### Computed densities of states near the Fermi level for crystals that contain ruthenium

For 14 crystals that contain ruthenium, the densities of states near the Fermi level were calculated with PBE in CP2K. The values are collected in the following table. The structures were taken from an earlier relaxation with PBEsol. The mean atomic mass in the table is not a calculated result but follows directly from the chemical formula.

| crystal | structure | DOS within 0.2 eV of the Fermi level (states/eV per atom) | mean atomic mass (u) |
|---|---|---|---|
| Ti2RuBiO6 | R3 | 0.34 | 50.18 |
| Sr2ZrRuO6 | P4/mmm | 0.46 | 46.35 |
| Ru2SiPb | P2_1 | 0.63 | 109.36 |
| AlCuRu | Fmmm | 0.59 | 63.87 |
| AlNiRuMo | P4mm | 0.73 | 70.67 |
| Co3Ru2Mo | P3m1 | 1.11 | 79.15 |
| TiGaNiRu | P4mm | 0.39 | 69.34 |
| AlRuBi2O6 | C2/m | 0.41 | 64.20 |
| RuGeO4 | Cmmm | 0.49 | 39.62 |
| IrRu3 | P-6m2 | 0.75 | 123.86 |
| Ba2TiRuO6 | Pmm2 | 0.40 | 51.96 |
| TiAlAgRu | I-4m2 | 0.66 | 70.95 |
| LaRu3SiSb | P-6m2 | 0.86 | 98.66 |
| AlRuBi2O6 | Fm-3m | 0.40 | 64.20 |

The density of states near the Fermi level and the mean atomic mass tend to rise together: where the density of states near the Fermi level is higher, the mean atomic mass is mostly higher too. RuGeO4 and TiGaNiRu run against this tendency. RuGeO4 has the higher density of states near the Fermi level of the two (0.49 states/eV per atom and 0.39 states/eV per atom), while its mean atomic mass is lower (39.62 u and 69.34 u).

Another counterexample is given by Sr2ZrRuO6 and AlRuBi2O6 (Fm-3m). With 0.46 states/eV per atom, the density of states near the Fermi level of Sr2ZrRuO6 is higher than the 0.40 states/eV per atom of AlRuBi2O6 (Fm-3m), whereas the mean atomic mass of Sr2ZrRuO6, 46.35 u, is lower than that of AlRuBi2O6 (Fm-3m), 64.20 u. A mean density of states near the Fermi level of 0.42 states/eV per atom is found for the 6 crystals that contain oxygen, compared with 0.71 states/eV per atom for the rest. The density of states near the Fermi level ranges from 0.34 states/eV per atom for Ti2RuBiO6 to 1.11 states/eV per atom for Co3Ru2Mo.